## Calculated minimum direct gap and effective hole mass for crystals that contain oxygen

For 20 crystals that contain oxygen, the minimum direct gap and effective hole mass were calculated with LAK using VASP 6.6.1, and the table gives the results. The crystal structures were relaxed beforehand with r2SCAN. No calculation enters the mean atomic mass, which the formula alone fixes.

| crystal | minimum direct gap (eV) | hole mass (mₑ) | mean atomic mass (u) |
|---|---|---|---|
| CaZn5O6 (P3m1) | 1.41 | 1.02 | 38.6 |
| Nb2VSbO10 (Pm) | 1.54 | 2.18 | 37.0 |
| SrAl2SnO6 (I-42m) | 1.73 | 1.30 | 35.6 |
| MnGeO3 (R-3) | 2.40 | 2.62 | 35.1 |
| BaSrPt2O6 (P-6m2) | 2.42 | 1.92 | 71.1 |
| Ti2Pb3O7 (I4/mmm) | 2.44 | 0.51 | 69.1 |
| ZrTi3O8 (Immm) | 2.61 | 2.17 | 30.2 |
| WSiSn2O8 (R3m) | 2.68 | 3.12 | 48.1 |
| LaNbSn2O6 (R-3) | 2.84 | 0.70 | 56.5 |
| TaInPb2O6 (I4/m) | 3.08 | 1.07 | 80.6 |
| ZrHf2TiO8 (Cmmm) | 3.18 | 2.07 | 52.0 |
| ZrHf2SiO8 (Cmmm) | 3.23 | 2.29 | 50.4 |
| BaGe2O5 (P-1) | 3.28 | 2.67 | 45.3 |
| CaLi2Ta2O7 (I4/mmm) | 3.42 | 1.64 | 44.0 |
| YScAl2O6 (P2_1/c) | 4.05 | 1.29 | 28.4 |
| HfSiO4 (I4_1md) | 4.11 | 1.75 | 45.1 |
| La2TaNbO8 (P2) | 4.26 | 1.97 | 56.6 |
| YScTaNbO8 (P2) | 4.50 | 2.07 | 44.6 |
| LiGaSiO4 (C2/m) | 4.63 | 1.70 | 24.1 |
| Y2Ge2O7 (Fd-3m) | 4.64 | 1.63 | 39.6 |

Sorting by the mean atomic mass leaves the effective hole mass without a clear pattern. A mean effective hole mass of 2.31 mₑ holds for the 3 crystals that contain germanium. The remaining ones average 1.69 mₑ. For LaNbSn2O6, the mean atomic mass is 56.5 u and the effective hole mass 0.70 mₑ. For La2TaNbO8, these are 56.6 u and 1.97 mₑ, close in the first but not in the second.